**Table of density of states near the Fermi level and formation energy for crystals that contain silicon**

For 15 crystals that contain silicon I calculated the density of states near the Fermi level and formation energy with LDA, using VASP, and collected the results below.

```
crystal,DOS within 0.2 eV of the Fermi level (states/eV per atom),formation energy (eV/atom)
ZrCo2Si2 (I4/mmm),0.51,-0.926
Pd2Si (P-62m),0.20,-0.759
CeFe2Si2 (I4/mmm),1.07,-0.750
CoSi (Pnma),0.58,-0.664
NbSi2 (P6_422),0.39,-0.636
Co3RuSi3Ge (R3),0.71,-0.591
WMoSi4 (C2/m),0.08,-0.509
Li4HgRh2Si (R3m),0.38,-0.455
CoRuSiGe (Pmn2_1),0.62,-0.433
HfTa3Si4 (Pmm2),0.42,-0.356
Ta3VSi4 (Pmm2),0.40,-0.333
HfSi2 (P6/mmm),0.54,-0.231
MoSi3C4 (P3m1),0.17,0.021
VSi3 (I4/mmm),0.76,0.036
Si3Ge2Sn2C3 (R3m),0.17,0.330
```

Formation energy and density of states near the Fermi level show no clear connection in this set of crystals. Of all the crystals here, WMoSi4 has the lowest density of states near the Fermi level, 0.08 states/eV per atom, and CeFe2Si2 the highest, 1.07 states/eV per atom. One caveat: these calculations say nothing about whether every crystal here can be made, and some are known only on paper.